### Computed bulk modulus, Young's modulus, longitudinal speed of sound and mean nearest-neighbour distance of selected crystals of space group C2/m

The table lists the bulk modulus, Young's modulus, longitudinal speed of sound and mean nearest-neighbour distance of 11 crystals of space group C2/m, calculated with EAM in LAMMPS 22 Jul 2025.

| crystal | bulk modulus (GPa) | Young's modulus (GPa) | longitudinal speed of sound (km/s) | mean nearest-neighbour distance (Å) |
|---|---|---|---|---|
| TiMo6 | 227.14 | 280.24 | 6.32 | 2.707 |
| Ag3W5 | 242.89 | 233.31 | 4.86 | 2.741 |
| CoNiCu | 154.78 | 183.24 | 5.28 | 2.492 |
| Ni12PdPt2 | 178.40 | 177.92 | 4.85 | 2.493 |
| Ni12Pd2Pt | 174.00 | 175.80 | 5.01 | 2.497 |
| FeNi2Mo2 | 152.02 | 171.70 | 5.13 | 2.531 |
| Co3Pt2 | 219.90 | 160.12 | 4.44 | 2.549 |
| Cu2AgPt | 127.84 | 112.41 | 3.74 | 2.636 |
| Al5Cu | 95.14 | 96.21 | 6.44 | 2.802 |
| CoCu2Ag | 125.33 | 82.31 | 4.24 | 2.591 |
| Mg2Ag5 | 80.92 | 52.50 | 3.73 | 2.934 |

In most cases the Young's modulus is higher where the bulk modulus is higher. Compared with CoNiCu, Co3Pt2 has a higher bulk modulus (219.90 GPa against 154.78 GPa), while its Young's modulus is lower (160.12 GPa against 183.24 GPa). Ag3W5 has the highest bulk modulus in the table (242.89 GPa), and Mg2Ag5 has the lowest bulk modulus (80.92 GPa). The 4 crystals that contain copper have a mean bulk modulus of 125.77 GPa, against 182.18 GPa for the remainder.